For 14 crystals that contain nickel, the elastic constant C13, elastic constant C12 and volume per atom were computed at the MACE-MPA-0 level with MACE 0.3.16. The table gives the results.

```
crystal      structure  C13 (GPa)  C12 (GPa)  volume per atom (Å³)
Fe3Ni6Si2Ge      P-3m1        114        150                  11.7
Al4NiCu         P4/mmm         67         38                  15.8
In4NiCu           I422         50         55                  19.4
Al5Ni2            R-3m         70         76                  14.2
NiPtSiGe          P4mm        111        129                  14.1
Ni4SiGe3            R3        109        125                  12.5
TaNiSi2         P4/mmm        163        206                  13.4
NiPd           WC type        105        137                  13.4
InNi4Ag          P-6m2         52        222                  13.8
Ni3SO6              R3        139        171                   9.4
BaNi2AsP          P4mm         62         24                  19.3
Mn2CoNi         P4/mmm        126        143                  12.3
ZnNi3Ru2        P4/mmm        170        137                  12.3
Co3Ni3WMo        P-6m2        158        160                  11.7
```

No crystal in the table exceeds the elastic constant C13 of ZnNi3Ru2, and none falls below that of In4NiCu. The elastic constant C13 and the volume per atom tend to move in opposite directions. Where the elastic constant C13 is higher, the volume per atom is mostly smaller. An exception appears between TaNiSi2 (elastic constant C13 163 GPa, volume per atom 13.4 Å³) and Fe3Ni6Si2Ge (elastic constant C13 114 GPa, volume per atom 11.7 Å³). The elastic constant C13 is higher for TaNiSi2, but its volume per atom is larger.